## Distance to the site's neighbours, change in volume per atom and maximum gap near the Fermi level for lithium-doped crystals

The table lists distance to the site's neighbours, change in volume per atom and maximum gap near the Fermi level for 9 lithium-doped crystals. I calculated all values with r2SCAN+rVV10 in the unnamed plane-wave code.

```
crystal,crystal structure,defect,mean distance to neighbours (Å),change in volume (%),max. gap near the Fermi level (eV)
La2MgMnO6,R-3,"Li-doped, cell of 40 atoms",2.022,-0.795,2.683
GeO2,Pbcn,"Li-doped, cell of 24 atoms",1.987,1.865,2.427
GaN,zinc blende,"Li-doped, cell of 32 atoms",2.051,0.345,2.009
SiC,P3m1,"Li-doped, cell of 70 atoms",2.084,0.672,1.144
S,P3_221,"Li-doped, cell of 27 atoms",2.515,-0.936,1.020
InSe,R3m,"Li-doped, cell of 28 atoms",2.716,-2.419,0.884
SnS2,P6_3mc,"Li-doped, cell of 24 atoms",2.548,-2.853,0.757
GaSb,zinc blende,"Li-doped, cell of 32 atoms",2.597,-0.446,0.622
Sb2Te3,R-3m,"Li-doped, cell of 35 atoms",3.024,-1.874,0.516
```

Of all entries, Li-doped GeO2 has the largest change in volume per atom (1.865 %) and Li-doped SnS2 the smallest (-2.853 %). Where the distance to the site's neighbours is larger, the change in volume per atom is mostly smaller. One exception: Li-doped SiC has a larger distance to the site's neighbours than Li-doped La2MgMnO6, 2.084 Å against 2.022 Å, but its change in volume per atom is larger, 0.672 % against -0.795 %. The distance to the site's neighbours hardly differs between Li-doped S (2.515 Å) and Li-doped SnS2 (2.548 Å). The change in volume per atom does: -0.936 % against -2.853 %.